Volume per atom and elastic constant C12 for a set of crystals of space group Pa-3

This table gives calculated volume per atom and elastic constant C12 for 15 crystals of space group Pa-3. The method is PET-OMAD-S, and the calculations were done in UPET 0.3.1. The mean atomic mass is given for reference. It is derived from the formula, not computed.

| crystal | volume per atom (Å³) | C12 (GPa) | mean atomic mass (u) |
|---|---|---|---|
| WO2 | 10.098 | 285 | 71.95 |
| SiO2 | 7.367 | 173 | 20.03 |
| GeO2 | 8.709 | 161 | 34.88 |
| SnO2 | 11.121 | 142 | 50.24 |
| NiAs2 | 15.594 | 76 | 69.51 |
| SiP2 | 15.301 | 70 | 30.01 |
| PtBi2 | 25.273 | 69 | 204.35 |
| LiSb2 | 22.907 | 68 | 83.49 |
| RuSe2 | 17.235 | 59 | 86.34 |
| RuTe2 | 21.810 | 53 | 118.76 |
| ZnSe2 | 20.236 | 48 | 74.44 |
| HgSe2 | 24.988 | 45 | 119.51 |
| AlAs | 20.981 | 43 | 50.95 |
| CdSe2 | 24.051 | 42 | 90.12 |
| MgTe2 | 28.551 | 25 | 93.17 |

The volume per atom mostly runs against the elastic constant C12. A higher elastic constant C12 usually comes with a smaller volume per atom. Compare PtBi2 with AlAs. With 69 GPa against 43 GPa, PtBi2 has the higher elastic constant C12. Its volume per atom, however, is larger, at 25.273 Å³ against 20.981 Å³. WO2 has the highest elastic constant C12 in the table, 285 GPa. The lowest elastic constant C12 belongs to MgTe2, at 25 GPa. Of the crystals listed, 4 contain oxygen. Their mean elastic constant C12 is 190 GPa, while the remaining crystals average 54 GPa. In the series ZnSe2 48 GPa, CdSe2 42 GPa, HgSe2 45 GPa, one element moves down its group, but the elastic constant C12 neither rises nor falls all the way.